### Effective electron masses of crystals that contain gallium

The table below collects the effective electron masses for 10 crystals that contain gallium, computed with PBEsol in VASP 6.6.1. One thing to keep in mind is that the structures were relaxed beforehand with a different method, PBE. Keep in mind that the mean atomic mass is not an output of the calculations, because the formula fixes it.

| crystal | structure | electron mass (mₑ) | mean atomic mass (u) |
|---|---|---|---|
| Ga7Sb3AsP3 | R3 | 0.03 | 73 |
| Ga7Sb3P4 | R3 | 0.04 | 70 |
| AlGaIn2S6 | R3 | 0.09 | 52 |
| AlGa4In3P8 | Pm | 0.09 | 56 |
| LuGaIn2O6 | R3 | 0.23 | 57 |
| AlGaIn2O6 | Cm | 0.24 | 42 |
| ScAlGa4N6 | Cm | 0.26 | 36 |
| LuGa3O6 | R3 | 0.26 | 48 |
| ScGaIn2O6 | R3 | 0.27 | 44 |
| ScGaO3 | C2/m | 0.56 | 33 |

Of all the crystals here, ScGaO3 gives the largest effective electron mass, 0.56 mₑ, and Ga7Sb3AsP3 the smallest effective electron mass, 0.03 mₑ. Broadly, crystals with a larger effective electron mass have a lower mean atomic mass, though not every pair follows this. One exception is LuGaIn2O6 against AlGaIn2S6: LuGaIn2O6 has the larger effective electron mass (0.23 mₑ against 0.09 mₑ), yet its mean atomic mass is higher, 57 u against 52 u.